For 13 films with (010) faces, band gap and ionisation energy were calculated with PBEsol, using GPAW 26.7.0.

```
crystal	crystal structure	film	band gap (eV)	ionisation energy (eV)
GaAlAs2(010)	Cm	10.0 Å	1.3	5.311
Al2O3(010)	Pbcn	9.6 Å	2.5	6.434
Al2Ga3Sb3As2(010)	Cm	8.4 Å	0.8	4.879
InBiS3(010)	P2_1/m	5.8 Å	1.1	5.419
GaIn2P3(010)	Imm2	18.2 Å	1.1	5.045
MnCd2S3(010)	Imm2	12.1 Å	0.6	5.025
Ge3Te2S(010)	Cm	4.0 Å	0.7	4.674
PbF2(010)	Pnma	3.9 Å	4.6	6.842
Ge2SnC3(010)	Imm2	20.0 Å, H-capped	1.4	4.221
Al4GaSb5(010)	Imm2	10.9 Å	0.4	4.789
Cd2BiAs(010)	–	8 Å, Bi at the surface	0.3	4.133
MgSiN2(010)	Pna2_1	6.5 Å	2.7	5.459
Ag2Se(010)	Cmcm	15.5 Å	0.6	5.127
```

The largest band gap belongs to PbF2(010) (4.6 eV), the smallest to Cd2BiAs(010) (0.3 eV). Crystals with a higher ionisation energy mostly have a larger band gap as well. The trend fails for Ag2Se(010) against Ge2SnC3(010). Ionisation energy: 5.127 eV and 4.221 eV. Band gap: 0.6 eV and 1.4 eV. So Ag2Se(010) has the higher ionisation energy, yet its band gap is smaller.